The table below gives the density of states near the Fermi level and Fermi velocity of 10 crystals that contain nickel, calculated with PBEsol in VASP 6.6.1. The crystal structures were relaxed beforehand with a different method, PBE. Do not confuse the mean atomic mass with the calculated values. It is taken from the formula.

| crystal | structure | DOS within 0.2 eV of the Fermi level (states/eV per atom) | mean atomic mass (u) | mean Fermi velocity (×10⁵ m/s) |
|---|---|---|---|---|
| AlNi | C2/m | 0.39 | 43 | 4.957 |
| AlNi | R-3m | 0.40 | 43 | 6.307 |
| Ni2Si | antifluorite | 0.71 | 48 | 4.357 |
| MnFeNi | I4mm | 1.44 | 56 | 2.213 |
| Fe2Ni | P-3m1 | 1.27 | 57 | 2.576 |
| FeNi | R-3m | 0.92 | 57 | 3.409 |
| FeCo2Ni | C2/m | 1.09 | 58 | 2.635 |
| NiGe | Pmmn | 0.33 | 66 | 5.801 |
| Ni3Ru | R-3m | 1.73 | 69 | 2.318 |
| Ni3Sb | R-3m | 1.52 | 74 | 1.768 |

The Fermi velocity runs from 1.768 ×10⁵ m/s for Ni3Sb up to 6.307 ×10⁵ m/s for AlNi (R-3m). A higher Fermi velocity usually goes with a lower density of states near the Fermi level in this table. This is a tendency, and it has exceptions. The tendency does not hold everywhere. Take AlNi (R-3m) and AlNi (C2/m): AlNi (R-3m) has the higher Fermi velocity, 6.307 ×10⁵ m/s against 4.957 ×10⁵ m/s, but its density of states near the Fermi level of 0.40 states/eV per atom is higher than the 0.39 states/eV per atom of AlNi (C2/m). If we split the table, the 4 crystals that contain iron average 2.708 ×10⁵ m/s in Fermi velocity, and the rest average 4.251 ×10⁵ m/s.